# Calculated mean nearest-neighbour distance and density for crystals of four elements

VASP 6.6.1 was used to calculate the mean nearest-neighbour distance and density of 12 crystals of four elements with PBEsol, and the results were entered in the table. The mean atomic mass listed for each crystal followed from its formula and was not computed.

| crystal | mean atomic mass (u) | mean nearest-neighbour distance (Å) | density (g/cm³) |
|---|---|---|---|
| NaLi2N3O6 (Imm2) | 14.57 | 1.5103 | 2.2 |
| LaLuAl2O6 (P-3m1) | 46.38 | 1.9409 | 6.3 |
| Al2GaAsN4 (I-42m) | 31.83 | 1.9457 | 4.5 |
| Mg2GeTe2O2 (Cm) | 58.35 | 2.0979 | 4.8 |
| Ti2MoCN2 (P-3m1) | 38.62 | 2.1103 | 6.6 |
| Ta3Nb3P2N4 (P1) | 78.30 | 2.2614 | 10.5 |
| NaLi3Ga4S8 (P-4) | 36.20 | 2.3338 | 2.9 |
| Cu2HgSiTe4 (Pmn2_1) | 108.27 | 2.5718 | 6.6 |
| NbWMoSi6 (Fmm2) | 60.13 | 2.6143 | 7.3 |
| Li4NiHg2Sn (R3m) | 75.79 | 2.6298 | 7.8 |
| KYHf2Se6 (Amm2) | 95.88 | 2.6971 | 5.7 |
| SmYAu2Bi4 (P4mm) | 183.64 | 3.0972 | 11.9 |

No crystal in the table exceeded SmYAu2Bi4 in mean nearest-neighbour distance, which came to 3.0972 Å, and none fell below NaLi2N3O6, at 1.5103 Å. Crystals with a higher mean atomic mass tended to have a larger mean nearest-neighbour distance as well. Compared with NaLi3Ga4S8, Mg2GeTe2O2 had a higher mean atomic mass, 58.35 u against 36.20 u, but a smaller mean nearest-neighbour distance, 2.0979 Å against 2.3338 Å, contrary to the tendency.